### Young's modulus and mean nearest-neighbour distance across crystals that contain hafnium

Ran 9 crystals that contain hafnium in UPET 0.3.1 with PET-OMat-S. The table lists the resulting Young's modulus and mean nearest-neighbour distance.

\begin{tabular}{lrrr}
\hline
crystal & structure & Young's modulus (GPa) & mean nearest-neighbour distance (Å) \\
\hline
ZrHfTa2Si4 & Pm & 251.58 & 2.56 \\
Hf4Si4P2ICl & I4mm & 164.73 & 2.68 \\
HfTi2CN2 & Imm2 & 400.94 & 2.15 \\
ZrHfCN & P4/mmm & 404.40 & 2.31 \\
Hf2TiMoC4 & C2/m & 439.79 & 2.22 \\
ZrHfNb2N4 & Cmmm & 289.68 & 2.24 \\
ZrHfTiN3 & Imm2 & 339.86 & 2.21 \\
HfTiB2 & P2\_1/m & 362.62 & 2.13 \\
HfNiRuSi2 & I-4m2 & 212.82 & 2.45 \\
\hline
\end{tabular}

- As Young's modulus goes up, mean nearest-neighbour distance mostly goes down. A few rows do not fit.
- ZrHfCN and ZrHfTiN3 go against this. Young's modulus: 404.40 GPa for ZrHfCN, 339.86 GPa for ZrHfTiN3. Mean nearest-neighbour distance: 2.31 Å for ZrHfCN, 2.21 Å for ZrHfTiN3. So ZrHfCN has the higher Young's modulus but the larger mean nearest-neighbour distance.
- Hf2TiMoC4 also goes against the trend when compared with HfTiB2. Its Young's modulus is higher (439.79 GPa vs. 362.62 GPa). Yet its mean nearest-neighbour distance is larger (2.22 Å vs. 2.13 Å).
- Largest value of mean nearest-neighbour distance is for Hf4Si4P2ICl (2.68 Å). Smallest is for HfTiB2 (2.13 Å).

Not all of these crystals may be possible to make. Calculations of this kind cannot tell. Some are only known on paper.